Volume per atom, transverse speed of sound, band gap and elastic constant C11 of crystals that contain nitrogen: calculated values

Please find below the volume per atom, transverse speed of sound, band gap and elastic constant C11 of 17 crystals that contain nitrogen, which I calculated with LDA in Quantum ESPRESSO.

```
crystal            volume per atom (Å³)  transverse speed of sound (km/s)  band gap (eV)  C11 (GPa)
InBN2 (P-4m2)                     9.649                              4.28           0.91        422
YGaN2 (P3m1)                     14.213                              2.63           1.06        198
MgBe2N2 (P-3m1)                   7.344                              7.63           4.16        476
NbN (I4_1md)                     10.488                              5.53           0.20        760
InN (rock salt)                  12.169                              3.55           0.25        310
YScAlN3 (P3m1)                   10.980                              5.04           0.17        391
MgGeN2 (I-42d)                   11.476                              4.28           2.83        256
TiN (rock salt)                   9.083                              6.10           0.00        688
ZrN (rock salt)                  11.583                              4.74           0.00        625
TiAlN2 (P4/mmm)                   8.731                              6.47           0.00        603
ScN (rock salt)                  10.855                              6.26           0.00        467
HfBN2Cl (I-4m2)                  13.027                              2.27           2.90        192
ScN (zinc blende)                13.818                              3.55           2.31        188
CrN (rock salt)                   7.974                              4.23           0.00        650
Hf2CN (P4/mmm)                   11.556                              3.96           0.00        559
HfN (rock salt)                  11.138                              3.54           0.00        695
CrWMo2N4 (P-3m1)                  9.252                              4.72           0.00        682
```

The elastic constant C11 and the band gap tend to move in opposite directions: crystals with a higher elastic constant C11 mostly show a smaller band gap. For NbN and TiAlN2 the tendency is reversed. The elastic constant C11 is 760 GPa for NbN and 603 GPa for TiAlN2, while the band gap is 0.20 eV and 0.00 eV, so that the band gap of NbN is larger despite its higher elastic constant C11. The elastic constant C11 is 476 GPa for MgBe2N2 and 467 GPa for ScN (rock salt), practically the same. The band gap, by contrast, is 4.16 eV and 0.00 eV respectively.

It should be kept in mind that LDA usually underestimates band gaps compared with measurement.